Volume per atom, band gap and maximum atomic spin moment of crystals of space group Fm-3m

For 8 crystals of space group Fm-3m, we calculated volume per atom, band gap and maximum atomic spin moment with r2SCAN in GPAW. The results are in the table.

```
crystal     volume per atom (Å³)  band gap (eV)  max. spin moment of an atom (μB)
Mn3Si                       10.9            0.0                              1.67
In2Co6CN                    11.3            0.0                              1.21
Ba2WMoO6                    13.6            0.0                              1.90
Ba2MnMoO6                   13.8            0.2                              4.37
HfFeIr6                     14.7            0.0                              3.32
TiVF6                       14.9            0.5                              2.34
Rb2CoF6                     16.7            0.9                              3.48
La2MnAlSe6                  23.9            0.0                              3.73
```

Of all crystals here, La2MnAlSe6 has the largest volume per atom (23.9 Å³) and Mn3Si the smallest volume per atom (10.9 Å³). Where the volume per atom is larger, the maximum atomic spin moment is usually larger too. TiVF6 is an exception. Its volume per atom is larger than that of Ba2MnMoO6 (14.9 Å³ against 13.8 Å³), but its maximum atomic spin moment is smaller (2.34 μB against 4.37 μB). Ba2WMoO6 and Ba2MnMoO6 match closely in volume per atom, at 13.6 Å³ and 13.8 Å³. In maximum atomic spin moment they differ clearly, at 1.90 μB and 4.37 μB.